For this table I ran SIESTA with PBE on 9 crystals that contain nickel and took their density of states near the Fermi level and mean nearest-neighbour distance from the output. The column with the mean atomic mass is taken from the formula, not from the calculations.

| crystal | structure | mean atomic mass (u) | DOS within 0.2 eV of the Fermi level (states/eV per atom) | mean nearest-neighbour distance (Å) |
|---|---|---|---|---|
| Co2NiIr | P4/mmm | 92 | 1.56 | 2.516 |
| Fe4Co2NiPt | C2/m | 74 | 0.87 | 2.537 |
| NiPtAs | P4/nmm | 110 | 0.74 | 2.459 |
| CaNiH3 | cubic perovskite | 20 | 0.18 | 1.909 |
| TaFeNiPt | P4mm | 123 | 0.98 | 2.610 |
| Al3NiAg3 | Cm | 66 | 0.26 | 2.589 |
| NiPdPt2Si4 | Pm | 83 | 0.30 | 2.402 |
| HfNiGe | P4/nmm | 103 | 0.45 | 2.573 |
| Al7Ni | Cmmm | 31 | 0.39 | 2.630 |

As far as I can see, mean atomic mass and density of states near the Fermi level tend to rise together here. An exception I noticed is NiPtAs: its mean atomic mass of 110 u is above the 92 u of Co2NiIr, but its density of states near the Fermi level, 0.74 states/eV per atom, is lower than the 1.56 states/eV per atom I get for Co2NiIr. I get the highest density of states near the Fermi level for Co2NiIr (1.56 states/eV per atom) and the lowest density of states near the Fermi level for CaNiH3 (0.18 states/eV per atom).